For 14 point defects in crystals that contain tantalum the calculated density of states near the Fermi level and substitution energy are given below. The calculations used PBEsol and were run in VASP 6.6.1.

```
crystal     crystal structure                                                               defect  DOS within 0.4 eV of the Fermi level (states/eV per atom)  substitution energy (eV)
Zr2Ta5C7                 C2/m                                           Hf-doped, cell of 28 atoms                                                      0.284                    -0.920
Ta3Nb                   Fm-3m                                           Ti-doped, cell of 32 atoms                                                      1.329                     0.153
TaCo4Mo                 F-43m                                           Au-doped, cell of 24 atoms                                                      1.511                     1.175
TaNbCN                   R-3m                                            W-doped, cell of 32 atoms                                                      0.327                     1.904
TiTa2MoC2                P3m1                                           Mn-doped, cell of 24 atoms                                                      0.472                     1.265
TaNb3N4                    Cm                                            C-doped, cell of 24 atoms                                                      0.256                     1.979
ScTaPd6                P4/mmm                                           Cd-doped, cell of 32 atoms                                                      0.141                     1.458
TaIrSi                   Pnma                                           Au-doped, cell of 24 atoms                                                      0.366                     2.055
TaNbCr4                 F-43m                                           Ti-doped, cell of 24 atoms                                                      0.912                    -0.142
TaNb2N3                 P-6m2  V-doped, +1.5% biaxial strain in the (0001) plane, cell of 24 atoms                                                      0.163                     0.523
Zr3TaAl2C2               P3m1                                            B-doped, cell of 32 atoms                                                      0.417                     1.472
Ta2Nb4C3                   Cm                                           Mo-doped, cell of 27 atoms                                                      0.428                     0.507
TaC                 NiAs type                                           Zr-doped, cell of 36 atoms                                                      0.408                    -0.066
Zr3TaC4                 Pm-3m                                           Hf-doped, cell of 32 atoms                                                      0.238                    -0.211
```

Knowing the substitution energy of a crystal here says little about its density of states near the Fermi level. The density of states near the Fermi level is highest for Au-doped TaCo4Mo, with 1.511 states/eV per atom, and lowest for Cd-doped ScTaPd6, with 0.141 states/eV per atom.

The defect energies are for neutral defects, with atoms exchanged with the pure elements.